**A table of density of states near the Fermi level, distance to the site's neighbours and change in volume per atom for nickel-doped crystals**

Below are the density of states near the Fermi level, distance to the site's neighbours and change in volume per atom of 13 nickel-doped crystals. They come from PBEsol calculations in the unnamed code.

| crystal | crystal structure | defect | DOS within 0.4 eV of the Fermi level (states/eV per atom) | mean distance to neighbours (Å) | change in volume (%) |
|---|---|---|---|---|---|
| In7Pd3 | Im-3m | Ni-doped, cell of 40 atoms | 0.23 | 2.71 | -0.762 |
| Al5Mo | R-3c | Ni-doped, cell of 48 atoms | 0.24 | 2.72 | -0.666 |
| Cu3Sn | P6_3/mmc | Ni-doped, cell of 24 atoms | 0.30 | 2.67 | -0.631 |
| CoB | Pnma | Ni-doped, cell of 32 atoms | 0.30 | 2.12 | 0.295 |
| Ti3WSi8 | Amm2 | Ni-doped, cell of 36 atoms | 0.35 | 2.48 | -0.789 |
| In4CuAg | I422 | Ni-doped, cell of 24 atoms | 0.38 | 2.80 | -0.827 |
| Sb | R-3m | Ni-doped, cell of 32 atoms | 0.40 | 2.66 | -3.696 |
| Au5Sn | R32 | Ni-doped, cell of 24 atoms | 0.42 | 2.83 | -2.489 |
| Ir4SiGe3 | R3 | Ni-doped, cell of 32 atoms | 0.42 | 2.79 | -0.144 |
| CoCuSn4 | P4/mmm | Ni-doped, cell of 24 atoms | 0.45 | 2.68 | -1.209 |
| GaFeCo2 | Heusler | Ni-doped, cell of 32 atoms | 0.58 | 2.46 | 0.340 |
| Co | hcp | Ni-doped, cell of 36 atoms | 0.95 | 2.45 | 0.036 |
| Ru | fcc | Ni-doped, cell of 27 atoms | 1.01 | 2.66 | -0.679 |

Here, knowing the density of states near the Fermi level says little about the distance to the site's neighbours. The density of states near the Fermi level ranges from 0.23 states/eV per atom for Ni-doped In7Pd3 to 1.01 states/eV per atom for Ni-doped Ru.